### Comparing work function and net spin moment per atom across films with (100) faces

The table gives calculated values for 12 films with (100) faces. It shows the work function and net spin moment per atom. We used r2SCAN in VASP for all of them. Before these calculations, the structures had been relaxed with a different method, PBEsol.

\begin{tabular}{lrrrr}
\hline
crystal & crystal structure & film & work function (eV) & net moment per atom (μB) \\
\hline
CoCu(100) & C2/m & 16.2 Å & 4.85 & 0.9 \\
TiVO4(100) & P-42\_1m & 4.6 Å & 5.55 & 0.2 \\
CoNi2Cu2Ru(100) & – & 12 Å, Ru at the surface & 5.39 & 0.6 \\
FeCoNi(100) & I4mm & 4.9 Å & 4.47 & 1.8 \\
CoNi6(100) & C2/m & 5.0 Å & 4.63 & 0.9 \\
NiCu2(100) & Immm & 3.7 Å & 4.44 & 0.2 \\
FeNi(100) & P4/nmm & 6.1 Å & 4.15 & 1.8 \\
CaMnSn(100) & P4/nmm & 4.4 Å & 3.16 & 1.5 \\
FeCo(100) & Cmmm & 8.3 Å & 3.81 & 2.4 \\
Co3Pd(100) & Imm2 & 6.4 Å & 4.44 & 1.5 \\
MgFeF4(100) & Cmmm & 10.0 Å & 5.06 & 0.7 \\
CoPd(100) & Pmmn & 5.3 Å & 4.43 & 1.2 \\
\hline
\end{tabular}

The work function is largest for TiVO4(100), at 5.55 eV. It is smallest for CaMnSn(100), at 3.16 eV. Crystals with a larger work function mostly have a smaller net spin moment per atom. This is a trend, not a strict rule.

An exception is CoCu(100). Its work function is larger than that of NiCu2(100), at 4.85 eV against 4.44 eV. Its net spin moment per atom is larger, though, at 0.9 μB against 0.2 μB. The work function of NiCu2(100) (4.44 eV) is close to that of CoPd(100) (4.43 eV). The net spin moment per atom is not close, though. It is 0.2 μB for NiCu2(100) and 1.2 μB for CoPd(100).